### Calculated Young's modulus and transverse speed of sound for crystals of space group I-4

The table gives Young's modulus and transverse speed of sound of 15 crystals of space group I-4. These are calculated values, obtained with MACE-MPA-0+D3(BJ) in MACE 0.3.16.

```
crystal     Young's modulus (GPa)  transverse speed of sound (km/s)
SnCO4                          35                              1.76
CsLaAu4O8                      90                              1.89
NaLaAu4O8                      92                              1.94
GaTlCu2S4                      63                              2.05
SnSiO4                         38                              2.16
Al4InSb4P                      67                              2.39
MgCdGe2P4                      63                              2.45
LuV2BiO8                      143                              2.78
SiGeSn2O8                     161                              3.05
Al4As2PN                      106                              3.38
ZrHfTiGeO8                    223                              3.48
BaSrZrTiO6                    207                              3.78
Sr2SiGeN4                     187                              3.80
BaSrTiSnO6                    234                              3.88
Be2SiGeP4                     138                              4.22
```

Sorting by transverse speed of sound roughly sorts by Young's modulus too. A higher transverse speed of sound mostly means a higher Young's modulus. Be2SiGeP4 and ZrHfTiGeO8 do not fit. With 4.22 km/s against 3.48 km/s, Be2SiGeP4 has the higher transverse speed of sound. Its Young's modulus, 138 GPa, is nonetheless lower than that of ZrHfTiGeO8, 223 GPa. Compare also MgCdGe2P4 with NaLaAu4O8. The transverse speed of sound is higher for MgCdGe2P4 (2.45 km/s) than for NaLaAu4O8 (1.94 km/s). The Young's modulus does not follow. It is lower for MgCdGe2P4 (63 GPa) than for NaLaAu4O8 (92 GPa). The Young's modulus ranges from 35 GPa for SnCO4 to 234 GPa for BaSrTiSnO6.